Point defects in crystals that contain platinum: change in volume per atom and distance to the site's neighbours

The table lists the change in volume per atom and distance to the site's neighbours of 9 point defects in crystals that contain platinum. All values were calculated with PET-OMAD-S in UPET 0.3.1.

```
crystal	crystal structure	defect	change in volume (%)	mean distance to neighbours (Å)
GaInPt	half-Heusler	Zn-doped, cell of 24 atoms	-1.62	2.570
LaPt5	P6/mmm	3.33% Cu	-0.52	2.640
CaZrPt6	P4/mmm	Ta-doped, cell of 32 atoms	-0.44	2.770
In7Pt3	Im-3m	7.14% Hg	-0.04	2.822
Al4Ni3Pt	R3	12.5% Ga	0.14	2.689
PdPtSi2	P2_1/m	Ge-doped, −3% biaxial strain in the (010) plane, cell of 32 atoms	0.42	2.626
Li2PtOsO6	R-3	Nb-doped, cell of 40 atoms	1.06	1.958
Ti2PtIrSi4	Pm	25% Sc	2.08	2.670
Pt4Si3Ge	Pm	8.33% Bi, −3% biaxial strain in the (001) plane	2.18	2.792
```

Within this set, the distance to the site's neighbours does not follow the change in volume per atom in any evident way. 3 crystals in the table contain silicon. Their mean change in volume per atom is 1.56 %. The remaining crystals average -0.24 %.